# Calculated change in volume per atom and distance to the site's neighbours of point defects in crystals that contain aluminium

Calculations with PBE in CP2K 2026.2 were performed for 14 point defects in crystals that contain aluminium, and the resulting change in volume per atom and distance to the site's neighbours are collected in the table below.

```
crystal    crystal structure                                           defect  change in volume (%)  mean distance to neighbours (Å)
Nb3Al                  Pm-3n                                         16.7% Zr                 3.222                            3.072
SrAlSi                 P-6m2                       Sb-doped, cell of 24 atoms                 2.016                            2.663
Hf5Al2C3                R-3m                        S-doped, cell of 30 atoms                 1.490                            2.427
Nb4AlC3             P6_3/mmc                                         12.5% Hf                 1.180                            2.212
Al4Ni3Pt                  R3                                           25% Ga                 0.774                            2.721
Nb2AlC              P6_3/mmc                                          12.5% B                 0.540                            2.222
AlRhO3              P6_3/mmc                                          16.7% N                 0.464                            2.037
Sc3Al2N5                R-3m                                         16.7% Hf                 0.336                            2.212
AlGaPN                  P3m1  25% O, +0.8% biaxial strain in the (0001) plane                 0.201                            2.109
HfTi3AlN3              P-3m1                                          16.7% O                 0.126                            2.260
Al10WMo                 P312                                           10% Zn                 0.057                            2.788
AlInP2                  P3m1                                           25% Zn                −0.454                            2.419
VAl                   P4/mmm                                           25% Ga                −0.474                            2.723
ZrHfAl4C5                R3m                                          6.67% N                −0.807                            2.054
```

The largest distance to the site's neighbours in the table is found for Nb3Al with 16.7% Zr (3.072 Å), the smallest for AlRhO3 with 16.7% N (2.037 Å). No clear relation between the distance to the site's neighbours and the change in volume per atom is seen in this table.